# Crystals of space group Cm that contain oxygen and their volume per atom and density

Below you'll find 15 crystals of space group Cm that contain oxygen with their volume per atom and density. These are calculated values. The method was PBE, run in VASP. The mean atomic mass is simply taken from the composition.

| crystal | volume per atom (Å³) | density (g/cm³) | mean atomic mass (u) |
|---|---|---|---|
| NaTa3O3 | 12.9 | 11.3 | 88 |
| Hf2O3 | 12.9 | 10.4 | 81 |
| InSbO2 | 16.5 | 6.8 | 67 |
| Li2ZnO2 | 11.4 | 3.3 | 22 |
| InCuO | 16.5 | 6.5 | 65 |
| RuWO4 | 11.2 | 8.6 | 58 |
| Al15N15O | 11.0 | 3.1 | 20 |
| GdO | 19.7 | 7.3 | 87 |
| In6O | 24.8 | 6.7 | 101 |
| Ho2O | 19.2 | 10.0 | 115 |
| Zn4SeO3 | 14.7 | 5.5 | 49 |
| ZnBe2SO3 | 14.0 | 2.8 | 23 |
| HfO2 | 17.1 | 6.8 | 70 |
| TaNb2O5 | 11.9 | 7.8 | 56 |
| TiO2 | 18.1 | 2.4 | 27 |

NaTa3O3 has the highest density in the table, at 11.3 g/cm³. TiO2 has the lowest, at 2.4 g/cm³. Crystals with a higher density mostly have a higher mean atomic mass as well. It is a tendency, not a strict rule. RuWO4 is one case that doesn't fit. Its density of 8.6 g/cm³ is higher than the 6.7 g/cm³ of In6O. Its mean atomic mass of 58 u is lower than the 101 u of In6O. In6O has the heavier atoms, yet it is the less dense of the two. Its atoms take up more room. The volume per atom is 24.8 Å³ for In6O and 11.2 Å³ for RuWO4. Density is mean atomic mass over volume per atom, so the larger volume decides it. For the 3 crystals that contain zinc, I get a mean density of 3.9 g/cm³. The remaining ones give 7.3 g/cm³.